Surface energy, mean nearest-neighbour distance, electron affinity and minimum direct gap of films that contain cadmium

For 8 films that contain cadmium, surface energy, mean nearest-neighbour distance, electron affinity and minimum direct gap were calculated with PBEsol, using VASP. The results are tabulated below.

| crystal | crystal structure | film | surface energy (J/m²) | mean nearest-neighbour distance (Å) | electron affinity (eV) | minimum direct gap (eV) |
|---|---|---|---|---|---|---|
| CdSe(10-10) | wurtzite | 7.4 Å | 0.29 | 2.57 | 4.38 | 1.3 |
| Cd3TeSeS(100) | Imm2 | 8.7 Å | 0.31 | 2.57 | 4.24 | 1.2 |
| CaCdS2O8(010) | Amm2 | 10.4 Å | 0.24 | 1.62 | 3.97 | 3.7 |
| Cd2HgTeS2(11-20) | P3m1 | 4.3 Å | 0.21 | 2.51 | 3.88 | 1.7 |
| ZnCdSeS(11-20) | P3m1 | 6.1 Å | 0.39 | 2.36 | 3.87 | 2.1 |
| MgCdSeS(11-20) | R3m | 6.2 Å | 0.48 | 2.46 | 3.74 | 2.2 |
| MgZn3Cd2S6(10-10) | P31m | 5.9 Å | 0.43 | 2.31 | 3.69 | 2.5 |
| MgCd2C3N6(010) | C2/m | 5.2 Å | 0.54 | 1.46 | 2.80 | 2.4 |

In most pairs of crystals, the one with the larger electron affinity has the lower surface energy. CdSe(10-10) and Cd2HgTeS2(11-20) go against this tendency. CdSe(10-10) has the larger electron affinity (4.38 eV against 3.88 eV), yet its surface energy is higher: 0.29 J/m² against 0.21 J/m².

Electron affinity ranges from 2.80 eV for MgCd2C3N6(010) to 4.38 eV for CdSe(10-10). The electron affinity of Cd2HgTeS2(11-20) and ZnCdSeS(11-20) is almost equal, 3.88 eV and 3.87 eV. Their surface energy differs clearly: 0.21 J/m² against 0.39 J/m².